# Calculated Fermi velocity, maximum atomic spin moment and degree of spin polarisation near the Fermi level of crystals that contain chromium

For this exercise I calculated the Fermi velocity, maximum atomic spin moment and degree of spin polarisation near the Fermi level of 11 crystals that contain chromium with r2SCAN, running VASP 6.6.1, and collected the results in the table below. Before these calculations, I relaxed the crystal structures with a different method, PBE.

\begin{tabular}{lrrrr}
\hline
crystal & structure & mean Fermi velocity (×10⁵ m/s) & max. spin moment of an atom (μB) & degree of spin polarisation (\%) \\
\hline
CrCo3 & R-3m & 3.780 & 1.889 & 18 \\
CrAuSe2 & P-3m1 & 4.106 & 3.313 & 40 \\
CrPd3 & R-3m & 3.467 & 3.110 & 45 \\
CrWN2 & P3m1 & 3.333 & 2.166 & 48 \\
CrAuTe2 & P-3m1 & 5.376 & 3.566 & 35 \\
MnCrAs2 & P-3m1 & 5.369 & 3.546 & 20 \\
VCrAs2 & P-3m1 & 3.669 & 3.089 & 36 \\
ZrCrN2 & P-6m2 & 4.733 & 3.195 & 15 \\
CrN & rock salt & 2.594 & 2.861 & 75 \\
ZrCrCN & R3m & 4.081 & 2.728 & 53 \\
MnCrSb2 & P-3m1 & 5.684 & 3.674 & 23 \\
\hline
\end{tabular}

- I see a tendency for maximum atomic spin moment and Fermi velocity to go up together, with some exceptions.
- There are exceptions, such as CrPd3 and ZrCrCN: CrPd3 has the larger maximum atomic spin moment (3.110 μB against 2.728 μB), yet its Fermi velocity is lower (3.467 ×10⁵ m/s against 4.081 ×10⁵ m/s).
- The same happens with CrN and CrCo3. Although the maximum atomic spin moment of CrN is larger than that of CrCo3 (2.861 μB and 1.889 μB), the Fermi velocity of CrN is lower: 2.594 ×10⁵ m/s compared with 3.780 ×10⁵ m/s.